For 13 crystals that contain aluminium, we calculated the elastic constant C44, maximum zone-centre phonon frequency without LO shift, bulk modulus and shear modulus with MACE-MPA-0, using MACE, and collect the results in the following table.

```
crystal	C44 (GPa)	max. phonon at Γ, no LO shift (cm⁻¹)	bulk modulus (GPa)	shear modulus (GPa)
AlN (zinc blende)	164.18	616.58	206.48	116
Nb4AlN5 (R-3m)	148.11	679.50	291.43	93
MgHfAl2O6 (P4/mmm)	116.78	841.56	198.94	119
NbAlN (P31m)	69.09	508.26	227.58	70
AlCu2Ag (P4mm)	66.34	258.09	107.56	24
Al2Ir (P4/mmm)	63.10	361.55	162.06	75
Al3Ni2Au3 (P4mm)	54.83	327.88	129.45	33
Sc2AlGaN4 (P3m1)	52.63	701.49	153.47	58
AlRuBi2O6 (R-3)	48.12	578.03	113.47	47
LaLuScAlO6 (R3)	44.00	642.21	121.29	62
Al2GaB3Sb6 (P3m1)	25.91	472.12	66.51	27
AlIn2As2P (P3m1)	22.13	337.37	62.11	26
AlGaS3 (R-3)	16.26	353.19	88.59	23
```

In most cases, a higher maximum zone-centre phonon frequency without LO shift goes together with a higher shear modulus. The trend does not hold for Sc2AlGaN4 and AlN. Although Sc2AlGaN4 has the higher maximum zone-centre phonon frequency without LO shift of the two (701.49 cm⁻¹ against 616.58 cm⁻¹), its shear modulus is lower than that of AlN (58 GPa against 116 GPa). The comparison of AlRuBi2O6 with Al2Ir gives a further counterexample. The maximum zone-centre phonon frequency without LO shift is higher for AlRuBi2O6 (578.03 cm⁻¹) than for Al2Ir (361.55 cm⁻¹), while the shear modulus is lower for AlRuBi2O6 (47 GPa) than for Al2Ir (75 GPa). Averaged over the 3 crystals that contain oxygen, the maximum zone-centre phonon frequency without LO shift is 687.27 cm⁻¹. For the others, the mean is 461.60 cm⁻¹.